For 16 crystals that contain sulfur, the table gives minimum optical phonon frequency and volume per atom. Everything in it was computed with r2SCAN in the unnamed code.

<table>
<tr><th>crystal</th><th>min. optical phonon at Γ (cm⁻¹)</th><th>volume per atom (Å³)</th></tr>
<tr><td>Zn5Hg2Te6S (R3m)</td><td>15</td><td>29.108</td></tr>
<tr><td>Zn3BeSeS3 (R3m)</td><td>90</td><td>18.920</td></tr>
<tr><td>CdZnS2 (Pmn2_1)</td><td>45</td><td>22.293</td></tr>
<tr><td>MgZn3Se2S2 (P3m1)</td><td>46</td><td>21.916</td></tr>
<tr><td>ZnCu2PbS4 (I-4)</td><td>73</td><td>20.641</td></tr>
<tr><td>Ba2MgS3 (P-3m1)</td><td>66</td><td>27.395</td></tr>
<tr><td>CdPbS2 (P4/mmm)</td><td>26</td><td>23.540</td></tr>
<tr><td>Cu2ZnSnS4 (P-42m)</td><td>69</td><td>19.808</td></tr>
<tr><td>MgCd5S6 (P3m1)</td><td>27</td><td>24.950</td></tr>
<tr><td>WS3 (P6/mmm)</td><td>-137</td><td>27.603</td></tr>
<tr><td>Hg5TeSeS3 (R3m)</td><td>14</td><td>28.513</td></tr>
<tr><td>V2S5 (C2/c)</td><td>107</td><td>18.381</td></tr>
<tr><td>TaPbS2 (P6_3/mmc)</td><td>15</td><td>21.965</td></tr>
<tr><td>CuPS (Pnma)</td><td>57</td><td>17.300</td></tr>
<tr><td>Zn4CdSe2S3 (R3m)</td><td>34</td><td>21.935</td></tr>
<tr><td>Zn8Se3S5 (P3m1)</td><td>29</td><td>20.733</td></tr>
</table>

- Broadly, the crystals with a higher minimum optical phonon frequency are the ones with a smaller volume per atom, though there are exceptions.
- Ba2MgS3 doesn't fit that tendency. Its minimum optical phonon frequency is higher than that of Zn8Se3S5 (66 cm⁻¹ against 29 cm⁻¹), yet its volume per atom is larger (27.395 Å³ against 20.733 Å³).
- At the top end for volume per atom is Zn5Hg2Te6S with 29.108 Å³. At the bottom is CuPS with 17.300 Å³.

The phonon frequencies are listed as usual, with imaginary ones given as negative numbers. A negative value therefore means the structure isn't stable in this form.